What follows is a set of 8 crystals of space group R-3m, with the formation energy, maximum zone-centre phonon frequency without LO shift and minimum optical phonon frequency of each worked out by calculation with PBEsol in SIESTA 5.4.2.

```
crystal     formation energy (eV/atom)  max. phonon at Γ, no LO shift (cm⁻¹)  min. optical phonon at Γ (cm⁻¹)
MgZnO2                          -2.207                                   536                              177
Li4IN                           -0.870                                   658                              109
YGaN2                           -1.153                                   580                               91
BaSrF4                          -4.123                                   311                               81
Ba2PCl                          -1.860                                   226                               77
ZnPbS2                          -0.663                                   278                               76
K4CdP2                          -0.388                                   349                               52
CaLi4CdSn2                      -0.438                                   372                               42
```

K4CdP2 has the highest formation energy in the table, -0.388 eV/atom, and BaSrF4 the lowest formation energy, -4.123 eV/atom. Where the minimum optical phonon frequency is higher, the formation energy is usually lower. The comparison of Li4IN with BaSrF4 goes against the trend. With 109 cm⁻¹ to 81 cm⁻¹, Li4IN has the higher minimum optical phonon frequency, but with -0.870 eV/atom to -4.123 eV/atom, its formation energy is the higher of the two.